### Densities of states near the Fermi level for a set of crystals that contain copper

For 10 crystals that contain copper, the densities of states near the Fermi level given here were calculated with PBE, using FLEUR. All structures used here had first been relaxed with r2SCAN. The mean atomic mass is taken from the formula of each crystal, not from the calculations.

```
crystal   structure  DOS within 0.2 eV of the Fermi level (states/eV per atom)  mean atomic mass (u)
CuPt           P3m1                                                        0.5                   129
LuCuSn       P6_3mc                                                        0.2                   119
CuAg5Sn2       Pmm2                                                        0.3                   105
InCu        WC type                                                        0.3                    89
CuRuMo2        P4mm                                                        1.0                    89
Al3Cu2Pt     P4/mmm                                                        0.3                    67
AlCuAg         C2/m                                                        0.2                    66
Al3CuAg          Cm                                                        0.3                    50
Sr2CuO3        Immm                                                        0.1                    48
Cu2O3         Pn-3m                                                        0.9                    35
```

CuRuMo2 shows the highest density of states near the Fermi level in the table (1.0 states/eV per atom), while the lowest belongs to Sr2CuO3 (0.1 states/eV per atom). In this table, the mean atomic mass and the density of states near the Fermi level show no clear relation to each other.